This table collects calculated band gaps for 6 crystals that contain aluminium, obtained with WC in Quantum ESPRESSO. Structure relaxation had been done separately with PBE. The mean atomic mass is given by the composition and needs no calculation. Measured band gaps are usually larger than those calculated with WC.

| crystal | structure | band gap (eV) | mean atomic mass (u) |
|---|---|---|---|
| Al2O3 | Ia-3 | 5.11 | 20.4 |
| Al2InAs3 | P3m1 | 0.55 | 65.6 |
| LaAlO3 | R-3c | 3.96 | 42.8 |
| Al2InSb3 | P3m1 | 0.42 | 89.0 |
| Al2InP3 | P3m1 | 1.20 | 43.6 |
| Al2Ni9Pd | P4/mmm | 0.00 | 57.4 |

The largest band gap in the table belongs to Al2O3, at 5.11 eV, and the smallest to Al2Ni9Pd, at 0.00 eV. The band gap tends to fall as the mean atomic mass rises across the table. Al2InAs3 and Al2Ni9Pd are one exception to this tendency: Al2InAs3 has the higher mean atomic mass (65.6 u against 57.4 u), yet its band gap is larger (0.55 eV against 0.00 eV).